# Table of net spin moment per atom and mean nearest-neighbour distance for films with (11-20) faces

The data cover 10 films with (11-20) faces. Their net spin moment per atom and mean nearest-neighbour distance were computed in GPAW 26.7.0 at the PBEsol level.

| crystal | crystal structure | film | net moment per atom (μB) | mean nearest-neighbour distance (Å) |
|---|---|---|---|---|
| MnCdTe2(11-20) | P-3m1 | 8.3 Å | 1.245 | 2.82 |
| Mn2Al3B10(11-20) | – | 8 Å, Mn at the surface | 0.284 | 1.89 |
| MnHgTeSe(11-20) | P3m1 | 6.6 Å | 1.249 | 2.54 |
| CoNi(11-20) | R-3m | 3.7 Å | 1.287 | 2.32 |
| Ta2MnB6(11-20) | – | 9 Å, Mn at the surface | 0.276 | 1.94 |
| KCrS2(11-20) | R-3m | 3.6 Å | 0.750 | 2.49 |
| V2C(11-20) | CdI2 type | 7.2 Å | 0.165 | 1.98 |
| CrFeTeSe(11-20) | P3m1 | 5.8 Å | 0.681 | 2.39 |
| CrCuS2(11-20) | R3m | 5.2 Å | 0.750 | 2.24 |
| CrCuSe2(11-20) | R3m | 5.5 Å | 0.750 | 2.37 |

- The mean nearest-neighbour distance and the net spin moment per atom tend to rise together. Where the mean nearest-neighbour distance is larger, the net spin moment per atom is mostly larger too.
- KCrS2(11-20) and CoNi(11-20) go against this tendency. KCrS2(11-20) has the larger mean nearest-neighbour distance of the two (2.49 Å against 2.32 Å). Yet its net spin moment per atom is smaller (0.750 μB against 1.287 μB).
- Likewise, V2C(11-20) runs against the tendency when compared with Mn2Al3B10(11-20). Its mean nearest-neighbour distance of 1.98 Å is larger than the 1.89 Å of Mn2Al3B10(11-20). Its net spin moment per atom of 0.165 μB is smaller than the 0.284 μB of Mn2Al3B10(11-20).